# The density, volume per atom and formation energy of crystals of four elements compared

For this exercise we take 9 crystals of four elements and tabulate their density, volume per atom and formation energy, values that were calculated with LDA using SIESTA 5.4.2. Note that the column for the mean atomic mass comes from the formula alone and not from the calculations.

| crystal | density (g/cm³) | volume per atom (Å³) | mean atomic mass (u) | formation energy (eV/atom) |
|---|---|---|---|---|
| AlIn5Sb4As2 (Cm) | 5.6 | 30.718 | 103.16 | -0.1359 |
| NiAuSn6Bi2 (P2) | 9.5 | 24.187 | 138.59 | -0.0598 |
| Nb3Au2TeS6 (P-62m) | 7.5 | 18.307 | 82.72 | -1.0103 |
| In4Ag6AuPd (Cm) | 11.1 | 17.507 | 117.49 | -0.1486 |
| Nb3Co3Ru5Mo (Pmm2) | 10.9 | 13.419 | 88.07 | -0.1190 |
| Al2Ga2AsN3 (Cm) | 4.9 | 13.217 | 38.79 | -0.8493 |
| Ti3Al2Mo3C4 (P-3m1) | 6.2 | 11.905 | 44.45 | -0.6215 |
| Sc4AlInN6 (Cmmm) | 5.2 | 10.797 | 33.81 | -1.9614 |
| Al4SiSnO10 (Amm2) | 4.3 | 9.963 | 25.92 | -3.0076 |

The volume per atom is largest for AlIn5Sb4As2, at 30.718 Å³, and smallest for Al4SiSnO10, at 9.963 Å³. Broadly speaking, the crystals with a larger volume per atom are also those with a higher mean atomic mass, though the link is a tendency rather than a rule. AlIn5Sb4As2 and NiAuSn6Bi2 go against this tendency. AlIn5Sb4As2 has the larger volume per atom (30.718 Å³ against 24.187 Å³), yet its mean atomic mass is lower: 103.16 u against 138.59 u. A similar volume per atom does not guarantee a similar mean atomic mass. For Nb3Co3Ru5Mo and Al2Ga2AsN3 the volume per atom is 13.419 Å³ and 13.217 Å³, but the mean atomic mass is 88.07 u and 38.79 u.